Crystals of four elements, with calculated Debye temperature, Young's modulus and Poisson's ratio

The table below lists Debye temperature, Young's modulus and Poisson's ratio for 13 crystals of four elements, calculated with PBEsol in the unnamed plane-wave code. The mean atomic mass requires no calculation of the kind described here. It is fixed by the formula.

<table>
<tr><th>crystal</th><th>structure</th><th>elastic Debye temperature (K)</th><th>mean atomic mass (u)</th><th>Young's modulus (GPa)</th><th>Poisson's ratio</th></tr>
<tr><td>Ga3As2PO12</td><td>C2</td><td>330</td><td>32</td><td>55.80</td><td>0.24</td></tr>
<tr><td>Zn4SiGeO8</td><td>I-4</td><td>424</td><td>35</td><td>111.27</td><td>0.36</td></tr>
<tr><td>Al2Cu2SeS3</td><td>C2</td><td>371</td><td>45</td><td>91.08</td><td>0.32</td></tr>
<tr><td>MgZnCd2O4</td><td>P-4m2</td><td>305</td><td>47</td><td>74.94</td><td>0.39</td></tr>
<tr><td>Mg3Zn2CdSe6</td><td>P31m</td><td>230</td><td>66</td><td>47.62</td><td>0.35</td></tr>
<tr><td>BaSrHf2O6</td><td>Fm-3m</td><td>495</td><td>68</td><td>260.36</td><td>0.25</td></tr>
<tr><td>Zr2HfTaN4</td><td>P-6m2</td><td>583</td><td>75</td><td>431.05</td><td>0.25</td></tr>
<tr><td>GaInTeS2</td><td>Cc</td><td>192</td><td>75</td><td>34.27</td><td>0.23</td></tr>
<tr><td>ZnCd3HgS5</td><td>Cm</td><td>223</td><td>76</td><td>53.38</td><td>0.36</td></tr>
<tr><td>Ta4SeS3N4</td><td>I4mm</td><td>373</td><td>80</td><td>190.01</td><td>0.35</td></tr>
<tr><td>In3AgAs2Se2</td><td>P-4m2</td><td>202</td><td>95</td><td>51.22</td><td>0.34</td></tr>
<tr><td>In3SbAsP</td><td>Imm2</td><td>232</td><td>95</td><td>65.01</td><td>0.30</td></tr>
<tr><td>Sc2PdPtSb2</td><td>P-4m2</td><td>308</td><td>106</td><td>142.43</td><td>0.30</td></tr>
</table>

The Young's modulus ranges from 34.27 GPa for GaInTeS2 to 431.05 GPa for Zr2HfTaN4. In general, the Debye temperature is higher where the Young's modulus is higher. Compared with Ga3As2PO12, MgZnCd2O4 has a higher Young's modulus, 74.94 GPa against 55.80 GPa. Its Debye temperature, however, is lower: 305 K against 330 K. The tendency is broken by Sc2PdPtSb2 and Al2Cu2SeS3 as well. The Young's modulus is higher for Sc2PdPtSb2 (142.43 GPa) than for Al2Cu2SeS3 (91.08 GPa), while the Debye temperature of Sc2PdPtSb2 (308 K) is lower than the Debye temperature of Al2Cu2SeS3 (371 K).